**Calculated density, maximum atomic spin moment and volume per atom of crystals of space group Cmmm that contain sulfur**

For 11 crystals of space group Cmmm that contain sulfur, the density, maximum atomic spin moment and volume per atom given here were obtained from PBEsol calculations carried out with VASP. The mean atomic mass listed in the table is not a result of the calculations but follows directly from the chemical formula.

| crystal | density (g/cm³) | mean atomic mass (u) | max. spin moment of an atom (μB) | volume per atom (Å³) |
|---|---|---|---|---|
| VSO | 4.3 | 33 | 1.20 | 12.805 |
| CrRhS2O2 | 5.3 | 42 | 2.18 | 13.004 |
| RhMoS2O2 | 5.9 | 49 | 0.77 | 13.924 |
| NbCrS4 | 4.1 | 46 | 2.23 | 18.289 |
| TaVS4 | 5.4 | 60 | 0.48 | 18.313 |
| TaCrS4 | 5.4 | 60 | 2.40 | 18.413 |
| Mn2SnS4 | 4.5 | 51 | 4.07 | 18.776 |
| VSnS4 | 4.1 | 50 | 1.11 | 20.160 |
| CoPb3S4 | 7.6 | 101 | 2.05 | 22.046 |
| FePb3S4 | 7.4 | 101 | 3.29 | 22.627 |
| MoPbS4 | 5.1 | 72 | 0.42 | 23.253 |

In general, a higher mean atomic mass goes along with a larger volume per atom in this set. TaVS4 and VSnS4 go against this: TaVS4 has the higher mean atomic mass of the two (60 u against 50 u), yet its volume per atom is smaller (18.313 Å³ against 20.160 Å³). The 3 crystals that contain oxygen have a mean volume per atom of 13.244 Å³, while the remaining ones average 20.235 Å³.